We calculated the bulk modulus, density and elastic constant C44 of 8 crystals of three elements. The method was PET-OMAD-S. The program was UPET 0.3.1. The results are collected in the table below. One column is different from the others. The mean atomic mass comes from the formula, not from the calculations.

| crystal | bulk modulus (GPa) | density (g/cm³) | C44 (GPa) | mean atomic mass (u) |
|---|---|---|---|---|
| Ta4BC (I422) | 258.03 | 15.881 | 145 | 124.44 |
| Mo6SnPb (Pm-3) | 220.41 | 11.339 | 83 | 112.70 |
| Mo6SnAs (Pm-3) | 230.04 | 10.298 | 94 | 96.17 |
| Nb2SiAs (P6_3/mmc) | 149.26 | 6.977 | 135 | 72.20 |
| Hf2Mo3N5 (R-3m) | 286.08 | 11.359 | 166 | 71.49 |
| ZrHfO4 (I4_1/a) | 181.97 | 8.413 | 35 | 55.62 |
| CoAgO2 (P6_3/mmc) | 176.31 | 7.723 | 28 | 49.70 |
| LiTaO3 (R-3) | 88.02 | 7.055 | 16 | 47.18 |

There is a tendency in the table. Crystals with a higher density generally show a higher bulk modulus. It holds for most crystals, but not necessarily for all. Be careful with this trend. For Ta4BC, the density is 15.881 g/cm³ and the bulk modulus is 258.03 GPa. For Hf2Mo3N5, the density is 11.359 g/cm³ and the bulk modulus is 286.08 GPa. Here the higher density comes with a bulk modulus that is lower.